Crystals that contain zinc: volume per atom and formation energy

Below are volume per atom and formation energy for 11 crystals that contain zinc. These are calculated values, obtained with SevenNet-0 in SevenNet 0.13.0. Mean atomic mass comes from the chemical formula, not from the calculations.

\begin{tabular}{lrrrr}
\hline
crystal & structure & volume per atom (Å³) & formation energy (eV/atom) & mean atomic mass (u) \\
\hline
ZnCd2Te3 & Imm2 & 34.0 & -0.48 & 112 \\
ZnCd2TeSeS & Pmm2 & 28.4 & -0.58 & 88 \\
Zn5CdSb4 & P-42m & 26.9 & 0.07 & 93 \\
Zn2TeS & Cm & 24.7 & -0.59 & 73 \\
Zn2CdSeS2 & P3m1 & 23.2 & -0.69 & 64 \\
MgZnSn4O10 & Amm2 & 13.6 & -1.75 & 45 \\
MgZn2O3 & P3m1 & 12.4 & -1.87 & 34 \\
ZnCdF4 & I4\_1/amd & 12.2 & -2.14 & 42 \\
ZnCuSn2O6 & R3 & 11.8 & -1.32 & 46 \\
TiZnO3 & R-3 & 10.7 & -2.42 & 32 \\
LiZnAlF6 & P-31c & 10.5 & -2.98 & 24 \\
\hline
\end{tabular}

Zn5CdSb4 has the highest formation energy in the table, at 0.07 eV/atom. LiZnAlF6 has the lowest, at -2.98 eV/atom. In most cases, the crystal with the higher formation energy also has the higher mean atomic mass. Compare Zn5CdSb4 with ZnCd2Te3. The formation energy is 0.07 eV/atom for Zn5CdSb4 and -0.48 eV/atom for ZnCd2Te3. The mean atomic mass is 93 u for Zn5CdSb4 and 112 u for ZnCd2Te3, so Zn5CdSb4 has the lower mean atomic mass despite its higher formation energy. Splitting the table, the 3 crystals that contain tellurium average -0.55 eV/atom in formation energy. The others average -1.64 eV/atom.